We used VASP 6.6.1 with LDA to calculate the net spin moments per atom of 7 crystals of space group P4/mmm. The table shows the values. The structures used here had been relaxed with PBEsol. The mean atomic mass needs no calculation. It follows from the formula.

```
crystal   net moment per atom (μB)  mean atomic mass (u)
Fe6CoPt5                     1.622                   114
Fe6CoPd5                     1.670                    77
Co7W                         0.951                    75
FeNi2Pd                      1.137                    70
Fe6CoNi5                     1.560                    57
Ni2Cu2N                      0.023                    52
Al2CoCu                      0.000                    44
```

In general, a larger net spin moment per atom goes with a higher mean atomic mass, with some exceptions. Compare Fe6CoNi5 and Co7W. The net spin moment per atom is 1.560 μB for Fe6CoNi5 and 0.951 μB for Co7W. The mean atomic mass of Fe6CoNi5, 57 u, is nevertheless lower than that of Co7W, 75 u. At 1.670 μB, the net spin moment per atom of Fe6CoPd5 is the largest in the set. The net spin moment per atom of Al2CoCu is the smallest, at 0.000 μB.